### Crystals of space group Amm2 that contain gold, calculated bulk modulus, minimum optical phonon frequency, longitudinal speed of sound and Young's modulus

Below are bulk modulus, minimum optical phonon frequency, longitudinal speed of sound and Young's modulus of 6 crystals of space group Amm2 that contain gold, all computed with MACE-MPA-0 in MACE.

\begin{tabular}{lrrrr}
\hline
crystal & bulk modulus (GPa) & min. optical phonon at Γ (cm⁻¹) & longitudinal speed of sound (km/s) & Young's modulus (GPa) \\
\hline
CdAu2GeTe4 & 36.12 & 12 & 2.6 & 20 \\
Ga3Au & 49.02 & 33 & 2.6 & 21 \\
In2Ag8AuSb & 70.18 & 35 & 3.0 & 44 \\
Cu3AgAu2Sn2 & 85.67 & 33 & 3.1 & 41 \\
LaTaCoAu & 85.72 & 54 & 3.2 & 61 \\
La2Al4Ag3Au3 & 88.07 & 27 & 4.0 & 107 \\
\hline
\end{tabular}

The Young's modulus is highest for La2Al4Ag3Au3, at 107 GPa, and lowest for CdAu2GeTe4, at 20 GPa. The Young's modulus is mostly higher where the bulk modulus is higher. Cu3AgAu2Sn2 and In2Ag8AuSb break the pattern. The bulk modulus of Cu3AgAu2Sn2 is higher (85.67 GPa against 70.18 GPa), but its Young's modulus is lower (41 GPa against 44 GPa).